## Mean nearest-neighbour distance, work function and density of states near the Fermi level across a set of films with (001) faces

Each row of the table belongs to one of 18 films with (001) faces and gives mean nearest-neighbour distance, work function and density of states near the Fermi level, calculated with PBEsol in GPAW 26.7.0.

| crystal | crystal structure | film | mean nearest-neighbour distance (Å) | work function (eV) | DOS within 0.2 eV of the Fermi level (states/eV per atom) |
|---|---|---|---|---|---|
| AlCoRu(001) | Cmcm | 10.6 Å | 2.42 | 4.833 | 1.075 |
| Ti4ZnAs4Se(001) | I4/mmm | 7.6 Å | 2.48 | 4.151 | 0.948 |
| ScGe(001) | Cmcm | 5.6 Å | 2.66 | 3.689 | 1.039 |
| W3Mo2(001) | C2/m | 5.0 Å | 2.58 | 3.925 | 0.982 |
| Co2MoB4(001) | Immm | 6.2 Å | 1.93 | 5.164 | 0.625 |
| TaNb2(001) | – | 10 Å, Ta at the surface | 2.76 | 3.809 | 0.884 |
| Ba3Ca2Si5(001) | – | 10 Å, Ca at the surface | 2.82 | 3.483 | 0.743 |
| Rh(001) | fcc | 15.2 Å | 2.65 | 5.205 | 1.455 |
| NiIrGe(001) | P4/nmm | 18.3 Å | 2.42 | 4.965 | 0.855 |
| VW2Si6(001) | Immm | 4.8 Å | 2.53 | 4.958 | 0.933 |
| Ta(001) | bcc | 11.5 Å | 2.79 | 3.917 | 1.052 |
| GeSb(001) | rock salt | 14.3 Å | 2.77 | 4.330 | 0.456 |
| Ta2V(001) | Fmmm | 13.3 Å | 2.62 | 4.878 | 1.329 |
| CoNiSi4(001) | C2/m | 12.9 Å | 2.29 | 5.057 | 0.367 |
| In(001) | I4/mmm | 6.8 Å | 3.25 | 4.194 | 0.546 |
| MoB(001) | Cmcm | 6.1 Å | 2.02 | 4.370 | 0.670 |
| CoNiSi(001) | Pnma | 10.5 Å | 2.27 | 4.745 | 0.949 |
| NbW2Si6(001) | Fmmm | 20.5 Å | 2.59 | 4.476 | 0.398 |

Here, knowing the density of states near the Fermi level of a crystal says little about its mean nearest-neighbour distance. On average, the density of states near the Fermi level is 1.088 states/eV per atom for the 3 crystals that contain tantalum and 0.803 states/eV per atom for the others.